### Fermi velocity and lattice parameter b of crystals of space group Pmmm that contain silver

Calculated Fermi velocity and lattice parameter b for 6 crystals of space group Pmmm that contain silver. Method PBEsol, program unnamed.

```
crystal   mean Fermi velocity (×10⁵ m/s)   b (Å)
CuAgRu2                            3.274  4.1132
CoCuAgSn                           3.682  3.9340
NiAgW2                             3.734  4.0770
Ag3Pt                              7.780  4.0399
ZnAgPt2                            7.970  3.6685
In2CuAg                           10.353  3.7155
```

In most rows a larger lattice parameter b goes with a lower Fermi velocity. NiAgW2 vs CoCuAgSn: the lattice parameter b of NiAgW2 is larger (4.0770 Å vs 3.9340 Å), its Fermi velocity higher (3.734 ×10⁵ m/s vs 3.682 ×10⁵ m/s). Contrary to the trend.